**Mean nearest-neighbour distance and density across crystals of three elements**

This screening covered 16 crystals of three elements. Their mean nearest-neighbour distance and density were computed with PET-OMAD-S in UPET and are collected in the table. Unlike the other columns, the mean atomic mass comes from the formula alone, not from the calculations.

```
crystal,mean atomic mass (u),mean nearest-neighbour distance (Å),density (g/cm³)
Li2CO3 (C2/c),12.3,1.488,2.1
Mg3N2O8 (P2_1/c),17.6,1.516,2.8
ZrGeO4 (I-4m2),38.0,1.929,5.1
CuAg3O2 (R-3m),69.9,1.934,7.2
LuAlO3 (P6_3/mmc),50.0,1.939,7.4
Cs2SiF6 (Fm-3m),45.3,2.035,3.9
Pb2Sb2O7 (Fd-3m),70.0,2.113,8.2
TaNbN2 (Imm2),75.5,2.216,11.8
TaNb3C4 (Cmmm),63.5,2.218,9.6
HfIn3N4 (Pm-3m),72.4,2.320,9.6
Pd3PtAs8 (R-3),92.8,2.455,8.6
ZrNbNi2 (Pm),75.4,2.565,8.3
InCuSe2 (I4_1/amd),84.1,2.574,7.0
TiAl2Ru3 (P4/mmm),67.5,2.591,8.3
W2Si3Ge (Aem2),87.4,2.598,10.6
Sc4Sb3P (Pm-3m),72.0,2.842,5.2
```

The mean nearest-neighbour distance ranges from 1.488 Å for Li2CO3 to 2.842 Å for Sc4Sb3P. Where the mean atomic mass is higher, the mean nearest-neighbour distance is usually larger too. TaNbN2 goes against the trend when set beside TiAl2Ru3. Its mean atomic mass is higher, 75.5 u against 67.5 u, while its mean nearest-neighbour distance is smaller, 2.216 Å against 2.591 Å.